Below are the densities of states near the Fermi level of 6 crystals that contain bismuth. The calculations used PBEsol as implemented in GPAW. The crystal structures were relaxed with PBE before these calculations. Mean atomic masses need no calculation of the kind above. They are read off the chemical formula.

\begin{tabular}{lrr}
\hline
crystal & mean atomic mass (u) & DOS within 0.2 eV of the Fermi level (states/eV per atom) \\
\hline
Sr2NbBiO6 (P4/mmm) & 57.3 & 0.131 \\
BaSrInBiSe6 (F-43m) & 102.3 & 0.673 \\
Sr2Zr2Bi3Cl3 (Amm2) & 109.1 & 0.300 \\
NiCuSnBi (Pmm2) & 112.5 & 0.522 \\
ScBi (rock salt) & 127.0 & 0.202 \\
Ag2Bi3 (P-3m1) & 168.5 & 0.441 \\
\hline
\end{tabular}

The density of states near the Fermi level does not follow the mean atomic mass in any clear way here. The density of states near the Fermi level ranges from 0.131 states/eV per atom for Sr2NbBiO6 to 0.673 states/eV per atom for BaSrInBiSe6.